The table below gathers 7 crystals of space group P2/m and gives their density of states near the Fermi level, formation energy and mean nearest-neighbour distance, all calculated with PBEsol in GPAW.

| crystal | DOS within 0.2 eV of the Fermi level (states/eV per atom) | formation energy (eV/atom) | mean nearest-neighbour distance (Å) |
|---|---|---|---|
| MnFeB8 | 0.2 | -0.27 | 1.764 |
| TiTa2VB4 | 0.3 | -0.53 | 2.209 |
| Cu3AuSn4 | 0.3 | -0.11 | 2.616 |
| TaW2Mo | 0.4 | -0.08 | 2.738 |
| Ti4Si3Ge | 0.5 | -0.59 | 2.600 |
| TaNbMo2 | 0.6 | -0.09 | 2.740 |
| Ti3W | 1.4 | 0.01 | 2.678 |

At one end of the range stands TaNbMo2, whose mean nearest-neighbour distance of 2.740 Å is the largest here. At the other end is MnFeB8, with 1.764 Å. There is a general trend linking the two properties. Crystals whose mean nearest-neighbour distance is larger mostly have a density of states near the Fermi level that is higher too. The comparison between Cu3AuSn4 and Ti4Si3Ge breaks the pattern. The mean nearest-neighbour distance is 2.616 Å for Cu3AuSn4 and 2.600 Å for Ti4Si3Ge, but the density of states near the Fermi level of Cu3AuSn4, 0.3 states/eV per atom, is lower than the 0.5 states/eV per atom found for Ti4Si3Ge.